Computed bulk modulus, volume per atom, shear modulus and elastic constant C33 for a set of crystals of space group P4mm

This table gives calculated bulk modulus, volume per atom, shear modulus and elastic constant C33 for 14 crystals of space group P4mm. The method is MACE-MPA-0, and the program is MACE.

```
crystal,bulk modulus (GPa),volume per atom (Å³),shear modulus (GPa),C33 (GPa)
BaNi2AsP,81.9,19.34,41,132.00
Ga2Fe3Co3Rh2,192.1,12.64,88,257.04
PbTiO3,73.7,14.44,41,73.02
Co2Ni2Pt3Ru,228.1,13.18,102,288.56
ZnCo3Au3Pd,153.5,14.64,56,195.30
Al5Co2PtRu2,192.8,13.01,100,321.27
Zn2Ni3Pd3N2,171.0,12.43,52,261.47
TiGaNiCu,123.1,13.49,33,181.34
ZrNb5CN5,291.6,11.36,88,417.45
Al7NiPt2Ru4,196.9,13.61,94,315.21
TiIr3Ru3Mo,299.5,14.56,160,457.11
SrZrRu2Si2,93.0,20.37,46,102.18
ZnInCdPt,85.5,18.77,22,188.23
Re2WMoO12,171.2,14.03,89,236.80
```

The elastic constant C33 ranges from 73.02 GPa for PbTiO3 to 457.11 GPa for TiIr3Ru3Mo. In general, the bulk modulus is higher where the elastic constant C33 is higher, though not in every case. The tendency does not hold for Al5Co2PtRu2 and Co2Ni2Pt3Ru. The elastic constant C33 of Al5Co2PtRu2 is higher (321.27 GPa against 288.56 GPa), but its bulk modulus is lower (192.8 GPa against 228.1 GPa).